Formation energy and maximum atomic spin moment calculated for crystals of space group C2/m

For 10 crystals of space group C2/m, the formation energy and maximum atomic spin moment were calculated with LDA using CP2K, and the results are collected in the table. The mean atomic mass was derived from the formula of each crystal rather than calculated.

<table>
<tr><th>crystal</th><th>mean atomic mass (u)</th><th>formation energy (eV/atom)</th><th>max. spin moment of an atom (μB)</th></tr>
<tr><td>Cr3SnO8</td><td>33.56</td><td>-2.1025</td><td>2.152</td></tr>
<tr><td>CrNiB8</td><td>19.72</td><td>-0.0452</td><td>0.000</td></tr>
<tr><td>MnAsTe3</td><td>102.53</td><td>0.0100</td><td>3.096</td></tr>
<tr><td>CrAsSe3</td><td>72.77</td><td>-0.2254</td><td>2.996</td></tr>
<tr><td>MnSbTe3</td><td>111.90</td><td>-0.0115</td><td>3.251</td></tr>
<tr><td>MnBiTe3</td><td>129.34</td><td>-0.0456</td><td>3.316</td></tr>
<tr><td>MnI2</td><td>102.91</td><td>-0.7458</td><td>4.647</td></tr>
<tr><td>MnBiSe2I</td><td>109.75</td><td>-0.4528</td><td>4.619</td></tr>
<tr><td>MnSbSe2I</td><td>92.31</td><td>-0.4162</td><td>4.607</td></tr>
<tr><td>MnPTe3</td><td>93.74</td><td>0.0381</td><td>3.030</td></tr>
</table>

The largest maximum atomic spin moment in the table was found for MnI2 (4.647 μB), the smallest maximum atomic spin moment for CrNiB8 (0.000 μB). A higher mean atomic mass tended to go with a larger maximum atomic spin moment in this set. MnBiTe3 did not follow this tendency. Its mean atomic mass was higher than that of MnI2 (129.34 u against 102.91 u), yet its maximum atomic spin moment was smaller, at 3.316 μB against 4.647 μB. The tendency was also broken by MnAsTe3 and MnSbSe2I. At 102.53 u, the mean atomic mass of MnAsTe3 was higher than the 92.31 u of MnSbSe2I, but the maximum atomic spin moment of MnAsTe3, at 3.096 μB, was smaller than the 4.607 μB found for MnSbSe2I. Among the crystals in the table, 3 contain chromium. Their mean maximum atomic spin moment came to 1.716 μB, while the remaining crystals averaged 3.795 μB. Along the series MnPTe3 3.030 μB, MnAsTe3 3.096 μB, MnSbTe3 3.251 μB, MnBiTe3 3.316 μB, in which one element moved down its group while the rest stayed the same, every step raised the maximum atomic spin moment.